**Computed mean nearest-neighbour distance and surface energy for films that contain boron**

We ran SevenNet-l3i5 calculations in SevenNet for 12 films that contain boron. The table shows the resulting mean nearest-neighbour distance and surface energy.

| crystal | crystal structure | film | mean nearest-neighbour distance (Å) | surface energy (J/m²) |
|---|---|---|---|---|
| Co2B(101) | I4/mcm | 6.4 Å | 2.0660 | 2.595 |
| CoReB(100) | Pnma | 5.6 Å | 2.1276 | 3.249 |
| GaBSbN(11-20) | R3m | 5.2 Å | 1.7584 | 0.235 |
| BP(110) | zinc blende | 8.0 Å | 1.9256 | 1.580 |
| NiMo2B2(010) | Immm | 9.0 Å | 2.0371 | 3.072 |
| Ca3BN3(110) | P4/mmm | 7.6 Å | 1.8996 | 0.537 |
| NbMoB4(11-20) | P6/mmm | 9.2 Å | 1.9745 | 1.649 |
| MnCoB2(100) | Pmn2_1 | 9.1 Å | 1.9400 | 2.635 |
| NiB(001) | Cmcm | 7.4 Å | 1.9261 | 2.032 |
| LiGeBO4(100) | I-4 | 9.1 Å | 1.5825 | 1.387 |
| CoB(010) | Cmcm | 7.1 Å | 1.9666 | 2.326 |
| MgB2(10-11) | P6/mmm | 6.3 Å | 1.9116 | 1.641 |

- Crystals with a larger mean nearest-neighbour distance mostly have a higher surface energy as well.
- Compare NbMoB4(11-20) and MnCoB2(100). NbMoB4(11-20) has a larger mean nearest-neighbour distance (1.9745 Å, against 1.9400 Å for MnCoB2(100)), but a lower surface energy (1.649 J/m², against 2.635 J/m²).
- The 4 crystals that contain cobalt have a mean surface energy of 2.701 J/m². For the others, the mean is 1.517 J/m².